## Basal-plane thermal expansion coefficient at 300 K, Fermi velocity and Debye temperature for crystals that contain antimony

The table below lists 7 crystals that contain antimony with their basal-plane thermal expansion coefficient at 300 K, Fermi velocity and Debye temperature. All values were calculated with PBEsol in VASP 6.6.1.

<table>
<tr><th>crystal</th><th>structure</th><th>basal-plane thermal expansion coefficient at 300 K (×10⁻⁶/K)</th><th>mean Fermi velocity (×10⁵ m/s)</th><th>elastic Debye temperature (K)</th></tr>
<tr><td>CoSb</td><td>NiAs type</td><td>9.81</td><td>5.1</td><td>376</td></tr>
<tr><td>AlBSbP</td><td>P3m1</td><td>3.95</td><td>8.8</td><td>463</td></tr>
<tr><td>NiCuSb2</td><td>P-3m1</td><td>12.19</td><td>7.3</td><td>291</td></tr>
<tr><td>Al2SbP</td><td>R-3m</td><td>11.93</td><td>8.8</td><td>305</td></tr>
<tr><td>GaSb</td><td>R-3m</td><td>7.21</td><td>12.9</td><td>246</td></tr>
<tr><td>CuPdSb2</td><td>P-3m1</td><td>13.87</td><td>7.8</td><td>237</td></tr>
<tr><td>CuPtSb2</td><td>P-3m1</td><td>15.09</td><td>7.7</td><td>222</td></tr>
</table>

Among these crystals, CuPtSb2 has the largest basal-plane thermal expansion coefficient at 300 K (15.09 ×10⁻⁶/K) and AlBSbP the smallest (3.95 ×10⁻⁶/K). Crystals with a higher Debye temperature tend to have a smaller basal-plane thermal expansion coefficient at 300 K, though not in every case. The tendency does not hold for Al2SbP and GaSb. The Debye temperature of Al2SbP is 305 K and that of GaSb is 246 K, but the basal-plane thermal expansion coefficient at 300 K of Al2SbP (11.93 ×10⁻⁶/K) is larger than that of GaSb (7.21 ×10⁻⁶/K). The 3 crystals that contain copper have a mean basal-plane thermal expansion coefficient at 300 K of 13.72 ×10⁻⁶/K. For the others the mean is 8.22 ×10⁻⁶/K.